# Crystals of space group R3m: net spin moment per atom and formation energy

Listed here are 10 crystals of space group R3m together with their net spin moment per atom and formation energy, each calculated with PBEsol in Quantum ESPRESSO 7.5.

```json
[
  {"crystal": "Al3CoCu3", "net moment per atom (μB)": 0.089, "formation energy (eV/atom)": -0.128},
  {"crystal": "Co3Sn2IN", "net moment per atom (μB)": 0.137, "formation energy (eV/atom)": 0.068},
  {"crystal": "TiZn3NiSiO8", "net moment per atom (μB)": 0.143, "formation energy (eV/atom)": -1.946},
  {"crystal": "KTiSe2", "net moment per atom (μB)": 0.209, "formation energy (eV/atom)": -1.200},
  {"crystal": "AlInCu3O6", "net moment per atom (μB)": 0.231, "formation energy (eV/atom)": -1.268},
  {"crystal": "AlCoCu2", "net moment per atom (μB)": 0.271, "formation energy (eV/atom)": -0.001},
  {"crystal": "TiCrCo2Sb2", "net moment per atom (μB)": 0.333, "formation energy (eV/atom)": -0.296},
  {"crystal": "ZrHf2Cr2N5", "net moment per atom (μB)": 0.477, "formation energy (eV/atom)": -1.362},
  {"crystal": "TaCrCN", "net moment per atom (μB)": 0.491, "formation energy (eV/atom)": -0.631},
  {"crystal": "Mn2NiCuSb2", "net moment per atom (μB)": 1.433, "formation energy (eV/atom)": -0.012}
]
```

Co3Sn2IN shows the highest formation energy, 0.068 eV/atom, whereas TiZn3NiSiO8 shows the lowest, -1.946 eV/atom. The table does not suggest any clear connection between the formation energy and the net spin moment per atom. The 4 crystals that contain cobalt have a mean formation energy of -0.089 eV/atom, the remaining ones a mean of -1.070 eV/atom.